For this entry we calculated the mean nearest-neighbour distance, Drude plasma energy and product of resistivity and mean free path of 16 crystals with the Heusler structure, using PBEsol as implemented in the unnamed code.

```
crystal  mean nearest-neighbour distance (Å)  Drude plasma energy (eV)  resistivity × mean free path (×10⁻¹⁶ Ω m²)
TaNb2W                                  2.80                      8.70                                        4.84
TiTaW2                                  2.75                      8.27                                        4.67
TaNbW2                                  2.78                      8.21                                        6.72
TiTaNb2                                 2.82                      7.93                                        3.96
NbWMo2                                  2.74                      7.70                                        7.05
TaW2Mo                                  2.75                      7.28                                        8.49
AlGaNi2                                 2.48                      7.27                                        7.15
AlGaRu2                                 2.58                      7.14                                        5.98
In2NiAg                                 2.81                      6.72                                       11.82
TaNbSi2                                 2.71                      6.07                                        7.65
MgScZn2                                 2.81                      5.52                                       12.25
Ta2IrW                                  2.76                      5.46                                        9.16
ZrAlCd2                                 2.94                      5.36                                        8.92
YInCu2                                  2.83                      4.95                                       14.23
AlCu2Ru                                 2.54                      4.81                                        9.71
Ti2AlMo                                 2.72                      3.56                                       12.10
```

The mean nearest-neighbour distance ranges from 2.48 Å for AlGaNi2 up to 2.94 Å for ZrAlCd2. Do not look for a trend between the mean nearest-neighbour distance and the product of resistivity and mean free path here, because the table does not show one. The mean nearest-neighbour distance barely differs between TiTaW2 (2.75 Å) and Ta2IrW (2.76 Å). The product of resistivity and mean free path does: 4.67 ×10⁻¹⁶ Ω m² against 9.16 ×10⁻¹⁶ Ω m².